The following table contains the maximum shift of a host atom and outward shift of the neighbours of 16 point defects in crystals that contain selenium. These values were obtained by calculation with PET-OMat-S, run in UPET.

| crystal | crystal structure | defect | max. shift of a host atom (Å) | mean outward shift of neighbours (Å) |
|---|---|---|---|---|
| CdSe | Cmc2_1 | Se vacancy, −0.8% biaxial strain in the (11-20) plane, cell of 31 atoms | 0.736 | -0.31 |
| Zn3SeS2 | P3m1 | S vacancy (site 1 of 4), cell of 35 atoms | 0.523 | -0.22 |
| ZnBeSe2 | P3m1 | Zn vacancy, cell of 35 atoms | 0.196 | -0.15 |
| ZnSe | wurtzite | Zn vacancy, cell of 35 atoms | 0.130 | -0.12 |
| ZnCd5Se6 | R3 | Cd vacancy (site 3 of 3), cell of 23 atoms | 0.354 | -0.11 |
| Cd2SeS | R3m | S-on-Se antisite (site 2 of 2), cell of 32 atoms | 0.091 | -0.08 |
| ZnHgSe2 | R3m | Zn vacancy, cell of 27 atoms | 0.266 | -0.06 |
| Ga2TeSe | – | Se-on-Te antisite, sheet, cell of 36 atoms | 0.073 | -0.05 |
| Pb4Se3S | Pmmm | S-on-Se antisite (site 1 of 2), cell of 32 atoms | 0.051 | -0.05 |
| SnSeS | R3m | Se-on-Sn antisite (site 2 of 2), cell of 24 atoms | 0.056 | -0.04 |
| PtSeS | – | Se vacancy, sheet, cell of 35 atoms | 0.114 | -0.03 |
| Ni4As3Se5 | R3 | As-on-Se antisite (site 3 of 3), cell of 24 atoms | 0.030 | -0.01 |
| Mg2SeS | P-4m2 | Mg vacancy, cell of 31 atoms | 0.137 | 0.00 |
| EuY2Se4 | I-42d | Y vacancy, cell of 27 atoms | 0.302 | 0.14 |
| Ga8Se7S | – | Ga-on-Se antisite (site 3 of 3), sheet, cell of 32 atoms | 0.247 | 0.19 |
| TiSeS | – | Se vacancy, sheet, cell of 35 atoms | 0.356 | 0.35 |

The largest maximum shift of a host atom in the table was that of the Se vacancy in CdSe (0.736 Å), and the smallest was that of the As-on-Se antisite in Ni4As3Se5 (0.030 Å). No clear relation between the outward shift of the neighbours and the maximum shift of a host atom was apparent in this table. Splitting the table gave a mean maximum shift of a host atom of 0.394 Å for the 3 crystals that contain cadmium and of 0.191 Å for the others.